The band gap and formation energy in the following table are calculated values. They were obtained with HSE06 in VASP for 8 crystals of space group P4/mmm.

| crystal | band gap (eV) | formation energy (eV/atom) |
|---|---|---|
| BaSrO2 | 3.6 | −2.66 |
| MgScNO | 2.0 | −2.41 |
| BaCaSn2O6 | 3.1 | −2.24 |
| Sr2LiAuO4 | 3.0 | −1.92 |
| SrCa2SbN | 0.9 | −1.09 |
| SrCa2AsN | 1.0 | −1.07 |
| SrCa2PN | 1.2 | −0.98 |
| RbMg4As2P | 1.9 | −0.76 |

The highest formation energy in the table belongs to RbMg4As2P and the lowest formation energy to BaSrO2. As a tendency, a crystal with a higher formation energy has a smaller band gap. RbMg4As2P and SrCa2SbN go against this tendency. The formation energy is −0.76 eV/atom for RbMg4As2P and −1.09 eV/atom for SrCa2SbN, so it is higher for RbMg4As2P, but the band gap of RbMg4As2P is larger: 1.9 eV compared with 0.9 eV.